Computed with PBE0@PBE (GPAW 26.7.0): minimum direct gaps for 16 crystals that contain oxygen. All structures had been relaxed with LDA before these runs. The mean atomic mass needs no calculation, just the formula.

\begin{tabular}{lrrr}
\hline
crystal & structure & mean atomic mass (u) & minimum direct gap (eV) \\
\hline
PbBiClO2 & Cmcm & 97 & 3.61 \\
Ge3SnO8 & C2/m & 39 & 4.11 \\
Sr2TaBiO6 & I4/m & 66 & 4.41 \\
Ba6Na2TaBiO12 & R-3 & 66 & 4.73 \\
Zn2Al3GaO8 & Cm & 29 & 5.19 \\
MgZnO2 & P4/mmm & 30 & 5.60 \\
MgO & zinc blende & 20 & 6.12 \\
Hf3SnO8 & P3m1 & 65 & 6.40 \\
ZrO2 & P2\_1/c & 41 & 6.45 \\
ZrO2 & fluorite & 41 & 6.51 \\
CaCdSi2O6 & C2/c & 30 & 6.55 \\
HfO2 & rutile & 70 & 6.67 \\
SrCaHf2O6 & Amm2 & 58 & 6.82 \\
ZnAl2O4 & spinel & 26 & 6.95 \\
ZrHfO4 & Pmmn & 56 & 7.02 \\
Y2O3 & P-3m1 & 45 & 7.28 \\
\hline
\end{tabular}

The largest minimum direct gap belongs to Y2O3 (7.28 eV) and the smallest to PbBiClO2 (3.61 eV). Sorting by the mean atomic mass does not sort the minimum direct gap in any clear way. Similar mean atomic mass does not mean similar minimum direct gap: Sr2TaBiO6 and Hf3SnO8 have 66 u and 65 u, but 4.41 eV and 6.40 eV.